### Computed Fermi velocity, mean nearest-neighbour distance and density for a set of crystals of two elements

The following table summarises calculated Fermi velocity, mean nearest-neighbour distance and density for 9 crystals of two elements, obtained with PBEsol in GPAW.

```
crystal   structure  mean Fermi velocity (×10⁵ m/s)  mean nearest-neighbour distance (Å)  density (g/cm³)
CaSi2     CdI2 type                           6.471                                 2.59              2.5
LiSc         P4/mmm                           2.843                                 2.96              2.0
RhTe      rock salt                           6.870                                 2.70              9.8
HfCu        WC type                           3.249                                 2.78             11.8
Nb3Sn    Cu3Au type                           3.109                                 2.95              9.1
CrIr3    Cu3Au type                           5.652                                 2.67             19.4
TaCu        WC type                           4.816                                 2.76             13.5
TiAl3    Cu3Au type                           5.115                                 2.79              3.5
MnPt           R-3m                           3.586                                 2.67             14.3
```

The Fermi velocity and the mean nearest-neighbour distance broadly move in opposite directions. Where the Fermi velocity is higher, the mean nearest-neighbour distance is usually smaller. Comparing TiAl3 with MnPt shows a departure from the tendency: TiAl3 has the higher Fermi velocity (5.115 ×10⁵ m/s versus 3.586 ×10⁵ m/s) but the larger mean nearest-neighbour distance (2.79 Å versus 2.67 Å). Among all entries, the highest Fermi velocity is found for RhTe and the lowest Fermi velocity for LiSc, with values of 6.870 ×10⁵ m/s and 2.843 ×10⁵ m/s respectively.